### Crystals that contain arsenic: calculated density, volume per atom and formation energy

The following values of density, volume per atom and formation energy for 11 crystals that contain arsenic are calculated, not measured. The calculations used PET-MAD-S 1.6 as implemented in UPET 0.3.1. Mean atomic masses are taken from the chemical formula rather than from the calculations. Not all of these crystals need be possible to make. Calculations like these do not decide that, and some exist only on paper.

| crystal | structure | mean atomic mass (u) | density (g/cm³) | volume per atom (Å³) | formation energy (eV/atom) |
|---|---|---|---|---|---|
| Al2AsP | P-6m2 | 40.0 | 3.88 | 17.096 | −0.357 |
| VZn2BAs4 | I-4 | 61.5 | 5.19 | 19.699 | −0.047 |
| GaAlAs2 | P1 | 61.6 | 4.47 | 22.898 | −0.517 |
| AlGa2As3 | P3m1 | 65.2 | 4.74 | 22.848 | −0.501 |
| Ga3AlAs4 | P3m1 | 67.0 | 4.86 | 22.864 | −0.475 |
| GeAs | I4mm | 73.8 | 5.99 | 20.441 | 0.101 |
| CaAgAs | P6_3/mmc | 74.3 | 5.51 | 22.403 | −0.868 |
| BaZn2As2 | I4/mmm | 83.6 | 6.01 | 23.081 | −0.833 |
| TaNbAsP | Imm2 | 94.9 | 9.47 | 16.653 | −0.876 |
| TaNbAs2 | Pc | 105.9 | 10.07 | 17.471 | −0.708 |
| Y2GaPb2As | Amm2 | 122.8 | 7.99 | 25.511 | −0.650 |

The formation energy is highest for GeAs, at 0.101 eV/atom, and lowest for TaNbAsP, at −0.876 eV/atom. As a rule, though not always, a higher mean atomic mass comes with a lower formation energy. GeAs does not follow this pattern: its mean atomic mass is higher than that of GaAlAs2 (73.8 u against 61.6 u), yet its formation energy is higher (0.101 eV/atom against −0.517 eV/atom). Likewise, Y2GaPb2As has a higher mean atomic mass than CaAgAs (122.8 u and 74.3 u respectively), although its formation energy, −0.650 eV/atom, is higher than the −0.868 eV/atom found for CaAgAs.